**Computed density of states near the Fermi level, work function, surface energy and mean nearest-neighbour distance across films that contain tantalum**

We report the density of states near the Fermi level, work function, surface energy and mean nearest-neighbour distance of 15 films that contain tantalum, calculated at the PBEsol level with GPAW 26.7.0.

```
crystal           crystal structure    film  DOS within 0.2 eV of the Fermi level (states/eV per atom)  work function (eV)  surface energy (J/m²)  mean nearest-neighbour distance (Å)
TaNb3O8(010)                   Cmmm   3.5 Å                                                       0.61                5.49                    1.4                                 1.96
TaVP2(100)                     Imm2   6.4 Å                                                       0.81                4.83                    2.9                                 2.35
TaNbAsP(100)                   Imm2   5.0 Å                                                       0.72                4.71                    2.7                                 2.48
TaWMo(110)                     I4mm   9.0 Å                                                       0.76                4.68                    3.2                                 2.66
Ta2NbN3(10-10)                P-62m   4.5 Å                                                       0.97                4.61                    3.7                                 2.00
TaGe2(001)                     Fddd   6.7 Å                                                       0.95                4.43                    1.9                                 2.66
TaSi2(0001)                  P6_222   4.4 Å                                                       0.61                4.41                    2.4                                 2.56
HfTaSi2(11-20)                 R-3m   3.7 Å                                                       0.52                4.34                    2.0                                 2.47
TiTa2Si3Ge3(001)                 C2  20.0 Å                                                       0.50                4.26                    2.4                                 2.60
TaInSe2(11-20)                P-6m2  10.2 Å                                                       0.36                4.24                    0.9                                 2.64
TaMoSi2Ge2(100)                C2/m   8.1 Å                                                       0.60                4.24                    1.9                                 2.58
Ta2Nb3WC6(100)                 C2/m   4.7 Å                                                       0.62                4.19                    3.5                                 2.15
TaNbB2(010)                    Amm2   4.9 Å                                                       0.74                4.10                    4.3                                 2.06
Ta2C(10-10)               CdI2 type  10.7 Å                                                       0.71                3.71                    3.9                                 2.15
TiTa(100)                      Cmmm   8.1 Å                                                       1.39                3.60                    2.2                                 2.73
```

No clear trend links the mean nearest-neighbour distance to the work function within this table. The work function ranges from 3.60 eV for TiTa(100) to 5.49 eV for TaNb3O8(010).